## Crystals that contain barium: band gaps

For 6 crystals that contain barium I calculated the band gaps with vdW-DF, running the calculations in SIESTA. The table lists the results. The structures used here had already been relaxed with PBE. Unlike the other columns, the mean atomic mass needs no calculation beyond the formula.

| crystal | band gap (eV) | mean atomic mass (u) |
|---|---|---|
| BaNiSnTe4 (I-4) | 0.0 | 117.9 |
| BaCaYBiO6 (F-43m) | 2.1 | 57.1 |
| Ba3HfTi2O9 (Pmm2) | 2.2 | 55.3 |
| Ba2CaMoO6 (Fm-3m) | 2.1 | 50.7 |
| BaCaYSbO6 (F-43m) | 3.6 | 48.4 |
| BaCaYNbO6 (F-43m) | 3.0 | 45.5 |

- The band gap ranges from 0.0 eV for BaNiSnTe4 up to 3.6 eV for BaCaYSbO6.
- Most crystals with a larger band gap come out with a lower mean atomic mass.
- Compare Ba3HfTi2O9 with Ba2CaMoO6. With 2.2 eV against 2.1 eV, Ba3HfTi2O9 has a larger band gap, yet its mean atomic mass of 55.3 u is higher than the 50.7 u of Ba2CaMoO6.
- For the 3 crystals that contain yttrium, the band gap averages 2.9 eV, against 1.4 eV for the remaining ones.